**Lattice parameter c, volume per atom and Fermi velocity for a set of crystals of space group R3m**

For 10 crystals of space group R3m, the lattice parameter c, volume per atom and Fermi velocity were calculated with PW91 using VASP 6.6.1. The results are collected in the following table. Unlike the other columns, the mean atomic mass is not obtained from the calculations but from the composition.

<table>
<tr><th>crystal</th><th>mean atomic mass (u)</th><th>c (Å)</th><th>volume per atom (Å³)</th><th>mean Fermi velocity (×10⁵ m/s)</th></tr>
<tr><td>Li2Zn</td><td>26.42</td><td>21.22</td><td>16.8</td><td>8.1</td></tr>
<tr><td>Li2Ag</td><td>40.58</td><td>20.73</td><td>17.6</td><td>8.8</td></tr>
<tr><td>Li2Cu</td><td>25.81</td><td>20.67</td><td>14.4</td><td>8.3</td></tr>
<tr><td>Li2Pd</td><td>40.10</td><td>20.16</td><td>15.8</td><td>7.8</td></tr>
<tr><td>Li2Au</td><td>70.28</td><td>19.96</td><td>17.5</td><td>8.2</td></tr>
<tr><td>WMoSi</td><td>102.62</td><td>19.46</td><td>15.2</td><td>3.5</td></tr>
<tr><td>WMoGe</td><td>117.47</td><td>18.93</td><td>16.2</td><td>3.6</td></tr>
<tr><td>NbVBC</td><td>41.67</td><td>15.24</td><td>10.7</td><td>3.6</td></tr>
<tr><td>VWCN</td><td>65.20</td><td>14.91</td><td>10.0</td><td>4.3</td></tr>
<tr><td>WMoC</td><td>97.27</td><td>14.61</td><td>12.5</td><td>5.6</td></tr>
</table>

On the whole, the Fermi velocity is higher where the lattice parameter c is larger, though the tendency is not strict. Comparing WMoSi with WMoC gives a counterexample. The lattice parameter c is larger for WMoSi (19.46 Å against 14.61 Å), while the Fermi velocity is lower (3.5 ×10⁵ m/s against 5.6 ×10⁵ m/s). Likewise, Li2Zn does not follow the tendency when set beside Li2Cu. Its lattice parameter c is larger (21.22 Å against 20.67 Å for Li2Cu), and yet its Fermi velocity (8.1 ×10⁵ m/s) is lower than that of Li2Cu (8.3 ×10⁵ m/s). Averaged over the 5 crystals that contain lithium, the Fermi velocity is 8.2 ×10⁵ m/s. For the others the average is 4.1 ×10⁵ m/s. Li2Ag shows the highest Fermi velocity, 8.8 ×10⁵ m/s, whereas WMoSi shows the lowest, 3.5 ×10⁵ m/s. For WMoC 5.6 ×10⁵ m/s, WMoSi 3.5 ×10⁵ m/s, WMoGe 3.6 ×10⁵ m/s, which differ only by one element taken down its group, no uniform direction of change in the Fermi velocity is found.